### Calculated mean nearest-neighbour distance and band gap for crystals of four elements

The table below lists the mean nearest-neighbour distance and band gap of 7 crystals of four elements, calculated with r2SCAN in VASP. Note on the columns: the mean atomic mass is obtained from the formula, not from the calculations.

```
crystal	mean nearest-neighbour distance (Å)	mean atomic mass (u)	band gap (eV)
CdSnTeSe (Ima2)	2.8325	109.42	0.355
Hg2Pd3PtTe6 (C2/m)	2.6799	140.09	0.000
TaNb3Si3Ge (Pm)	2.5845	77.07	0.000
ZrNb3C2N2 (Pm)	2.2302	52.75	0.000
Sr2AlBiO6 (P4/mmm)	2.1086	50.72	0.000
Sr3HfGeO7 (I4mm)	2.1010	52.16	3.327
Ti2SnPb3O9 (Pm)	2.0337	65.34	2.567
```

As a rule, though not without exception, a crystal with a higher mean atomic mass also has a larger mean nearest-neighbour distance. The trend does not hold for every pair. Ti2SnPb3O9 has the higher mean atomic mass (65.34 u against 50.72 u), yet its mean nearest-neighbour distance is smaller than that of Sr2AlBiO6 (2.0337 Å against 2.1086 Å). At one end of the mean nearest-neighbour distance range stands CdSnTeSe with 2.8325 Å. At the other end stands Ti2SnPb3O9 with 2.0337 Å.